Calculated defect formation energy, outward shift of the neighbours and density of states near the Fermi level for silicon vacancies in crystals that contain silicon

Here are defect formation energy, outward shift of the neighbours and density of states near the Fermi level for 13 silicon vacancies in crystals that contain silicon. All values come from r2SCAN calculations run in the unnamed plane-wave code.

```
crystal      crystal structure                                                      defect  defect formation energy (eV)  mean outward shift of neighbours (Å)  DOS within 0.4 eV of the Fermi level (states/eV per atom)
MoSiC2                    P3m1                  Si vacancy (site 2 of 2), cell of 31 atoms                           6.4                                  0.27                                                        0.4
LaSi                      Pnma                                Si vacancy, cell of 31 atoms                           2.2                                  0.11                                                        0.8
RuSi                 CsCl type                                Si vacancy, cell of 31 atoms                          -0.4                                  0.06                                                        0.2
Pd5PtSi2Ge                  Pm        Si vacancy (next to 8 Pd and 1 Pt), cell of 26 atoms                           2.7                                  0.05                                                        0.3
NiPdSi2                 Pmn2_1                  Si vacancy (site 1 of 2), cell of 31 atoms                           1.1                                  0.00                                                        0.3
CoNi3Si8                  Cmmm  Si vacancy (next to 2 Co, 2 Ni and 6 Si), cell of 23 atoms                           1.7                                  0.00                                                        0.2
LaFeSi                  P4/nmm                                Si vacancy, cell of 23 atoms                           4.3                                  0.00                                                        0.9
ZrTiSi4                   Amm2                  Si vacancy (site 3 of 4), cell of 29 atoms                           1.5                                 -0.01                                                        0.3
Co2Ni2Si7Ge               Fmm2                  Si vacancy (site 3 of 5), cell of 23 atoms                           2.2                                 -0.01                                                        0.3
TiTaSi4                   Amm2                  Si vacancy (site 2 of 4), cell of 29 atoms                          -0.7                                 -0.06                                                        0.3
Co2NiSi6                  Immm                  Si vacancy (4-fold site), cell of 35 atoms                           2.3                                 -0.10                                                        0.3
Co4NiSi10                 C2/m                  Si vacancy (site 3 of 5), cell of 44 atoms                           2.3                                 -0.12                                                        0.3
Ti6SiGe2                 P-62m                                Si vacancy, cell of 53 atoms                           3.0                                 -0.14                                                        0.7
```

Knowing the outward shift of the neighbours here doesn't tell you much about the density of states near the Fermi level. Mean outward shift of the neighbours: -0.07 Å for the 3 crystals that contain titanium, 0.03 Å for all others. The Si vacancy in MoSiC2 comes out with the largest outward shift of the neighbours, 0.27 Å. The smallest outward shift of the neighbours belongs to the Si vacancy in Ti6SiGe2, at -0.14 Å.

For the record: neutral defects only, and the energies assume atoms are exchanged with the pure elements.